Calculated formation energy and mean nearest-neighbour distance for crystals that contain carbon

The table below lists the formation energy and mean nearest-neighbour distance of 14 crystals that contain carbon. All values were calculated with PBEsol in Quantum ESPRESSO.

```
crystal              formation energy (eV/atom)  mean nearest-neighbour distance (Å)
B2TeC (I-42d)                             0.441                               1.8436
VGaC2 (P6_3mc)                            0.405                               1.9064
NbV3C2N2 (Pmm2)                          -0.760                               2.0793
TiTa2Mo2C5 (I4/mmm)                      -0.457                               2.1381
NbMo2CN2 (P-6m2)                         -0.768                               2.1767
Ti2Ta4C3N3 (P-62m)                       -0.833                               2.1990
ZrMoCN (P4/mmm)                          -0.847                               2.2049
Hf3Ti2Nb2C7 (Imm2)                       -0.879                               2.2125
Nb4C3N (Pm-3m)                           -0.791                               2.2144
Ta4Nb3C7 (R3m)                           -0.666                               2.2164
Hf5TiC6 (C2/m)                           -0.976                               2.2585
ZrHf4C5 (Immm)                           -1.002                               2.3056
Zr2Hf4CS5 (Cm)                           -1.431                               2.4308
LaYCF (P3m1)                             -1.546                               2.5187
```

Broadly, the mean nearest-neighbour distance moves against the formation energy: a higher formation energy mostly goes with a smaller mean nearest-neighbour distance. Compare Ta4Nb3C7 with Ti2Ta4C3N3: the formation energy of Ta4Nb3C7 is higher (-0.666 eV/atom against -0.833 eV/atom), while its mean nearest-neighbour distance is larger (2.2164 Å against 2.1990 Å). This runs against the tendency. Among these crystals the mean nearest-neighbour distance is largest for LaYCF and smallest for B2TeC, with values of 2.5187 Å and 1.8436 Å.